For 8 films with (101) faces we calculated the surface energy, work function and net spin moment per atom with PBEsol in GPAW, and the table collects the results.

```json
[
  {"crystal": "Ce2BiO2(101)", "crystal structure": "I4/mmm", "film": "3.8 Å", "surface energy (J/m²)": 0.91, "work function (eV)": 2.37, "net moment per atom (μB)": 0.208},
  {"crystal": "CsMn2P2(101)", "crystal structure": "I4/mmm", "film": "3.6 Å", "surface energy (J/m²)": 1.03, "work function (eV)": 3.93, "net moment per atom (μB)": 1.283},
  {"crystal": "FeSn2(101)", "crystal structure": "I4/mcm", "film": "10.2 Å", "surface energy (J/m²)": 0.94, "work function (eV)": 4.23, "net moment per atom (μB)": 0.572},
  {"crystal": "BaCo2As2(101)", "crystal structure": "I4/mmm", "film": "3.7 Å", "surface energy (J/m²)": 1.10, "work function (eV)": 4.27, "net moment per atom (μB)": 0.353},
  {"crystal": "MnSn2(101)", "crystal structure": "I4/mcm", "film": "6.2 Å", "surface energy (J/m²)": 1.01, "work function (eV)": 4.30, "net moment per atom (μB)": 0.820},
  {"crystal": "LaMn2Si2(101)", "crystal structure": "I4/mmm", "film": "3.7 Å", "surface energy (J/m²)": 2.03, "work function (eV)": 4.72, "net moment per atom (μB)": 1.194},
  {"crystal": "FeNi(101)", "crystal structure": "P4/mmm", "film": "8.1 Å", "surface energy (J/m²)": 2.52, "work function (eV)": 5.08, "net moment per atom (μB)": 1.668},
  {"crystal": "FePt(101)", "crystal structure": "P4/mmm", "film": "6.5 Å", "surface energy (J/m²)": 2.10, "work function (eV)": 5.13, "net moment per atom (μB)": 1.683}
]
```

- The net spin moment per atom spans from 0.208 μB for Ce2BiO2(101) up to 1.683 μB for FePt(101).
- If you sort by net spin moment per atom, the surface energy tends to climb along with it. It is a tendency, not a strict rule.
- Not every pair fits. For MnSn2(101) the net spin moment per atom is 0.820 μB and for BaCo2As2(101) it is 0.353 μB, so MnSn2(101) is ahead there. Its surface energy, however, is lower: 1.01 J/m² for MnSn2(101), 1.10 J/m² for BaCo2As2(101).
- The 3 crystals that contain iron have a mean net spin moment per atom of 1.308 μB. For the rest, the mean is 0.772 μB.